Crystals that contain oxygen: density, band gap and volume per atom

For 8 crystals that contain oxygen, the density, band gap and volume per atom were obtained from PBEsol+U calculations carried out with VASP 6.6.1, and the results are collected in the following table. The mean atomic mass is not a result of the calculations but follows directly from the chemical formula.

```
crystal   structure  density (g/cm³)  mean atomic mass (u)  band gap (eV)  volume per atom (Å³)
TiSiO4        F-43m            1.828                  23.3          4.205                21.192
TaNbO5       Pmc2_1            4.852                  50.6          2.688                17.301
SiCO4         F-43m            2.154                  17.3          5.848                13.374
ScVPb2O6     P4/mmm            8.097                  60.6          0.000                12.433
SrMnO3     P6_3/mmc            5.117                  38.1          1.552                12.368
SrTiO3       I4/mcm            5.030                  36.7          2.298                12.115
MoO2         rutile            6.464                  42.6          0.000                10.956
TiIrO4       P2_1/c            7.854                  50.7          0.000                10.715
```

As a rule, those crystals whose band gap is larger also have a volume per atom that is larger. Not every pair follows the trend. SrTiO3, whose band gap is larger than that of ScVPb2O6 (2.298 eV versus 0.000 eV), has a volume per atom of 12.115 Å³, which is smaller than the 12.433 Å³ found for ScVPb2O6. Among the crystals in the table, TiSiO4 has the largest volume per atom, at 21.192 Å³, while TiIrO4 has the smallest, at 10.715 Å³.